# Values of maximum atomic spin moments for a set of crystals that contain sulfur

For 12 crystals that contain sulfur, I calculated the maximum atomic spin moments with PBE in FLEUR, and the results are in the table below. The crystal structures were relaxed with PBEsol before these calculations. The mean atomic mass in the table is not a calculated result. It follows directly from the formula.

| crystal | structure | max. spin moment of an atom (μB) | mean atomic mass (u) |
|---|---|---|---|
| Ce2TeS | P4/mmm | 0.8 | 110 |
| EuS | rock salt | 6.7 | 92 |
| NdS | rock salt | 3.4 | 88 |
| MnHgS2 | P3m1 | 4.2 | 80 |
| Ho2SO2 | P-3m1 | 3.8 | 79 |
| Ba2CeMoS6 | P4/mmm | 0.9 | 70 |
| Mn2TeS | R-3m | 3.7 | 67 |
| Mn3Se2S | C2/m | 4.1 | 59 |
| Co3Ge2S2 | R-3m | 0.2 | 55 |
| MnCoS | P-43m | 3.3 | 49 |
| MnS | R-3m | 4.1 | 43 |
| Mn2S3 | R-3c | 1.9 | 41 |

In terms of maximum atomic spin moment, the range runs from 0.2 μB for Co3Ge2S2 up to 6.7 μB for EuS. Between the mean atomic mass and the maximum atomic spin moment there is no clear connection in these results.